Table of lattice parameter a, maximum zone-centre phonon frequency without LO shift and minimum optical phonon frequency for crystals of space group P3m1 that contain nitrogen

This table gives calculated lattice parameter a, maximum zone-centre phonon frequency without LO shift and minimum optical phonon frequency for 6 crystals of space group P3m1 that contain nitrogen. The calculations used optB88-vdW and were run in CP2K 2026.2.

| crystal | a (Å) | max. phonon at Γ, no LO shift (cm⁻¹) | min. optical phonon at Γ (cm⁻¹) |
|---|---|---|---|
| GaInAsN | 3.7723 | 565.06 | 25 |
| Ga2PN | 3.5686 | 529.73 | 84 |
| YAlInN3 | 3.2707 | 608.52 | 101 |
| YScAlN3 | 3.2063 | 661.85 | 140 |
| CdSiN2 | 3.1523 | 1041.18 | 121 |
| InBN2 | 3.0962 | 1112.19 | 120 |

Values of the lattice parameter a extend from 3.7723 Å in the case of GaInAsN to 3.0962 Å in the case of InBN2. There is a general tendency for the lattice parameter a to be smaller when the maximum zone-centre phonon frequency without LO shift is higher. The tendency does not hold for GaInAsN and Ga2PN: GaInAsN has the higher maximum zone-centre phonon frequency without LO shift of the two, 565.06 cm⁻¹ against 529.73 cm⁻¹, but its lattice parameter a, 3.7723 Å, is larger than that of Ga2PN, 3.5686 Å.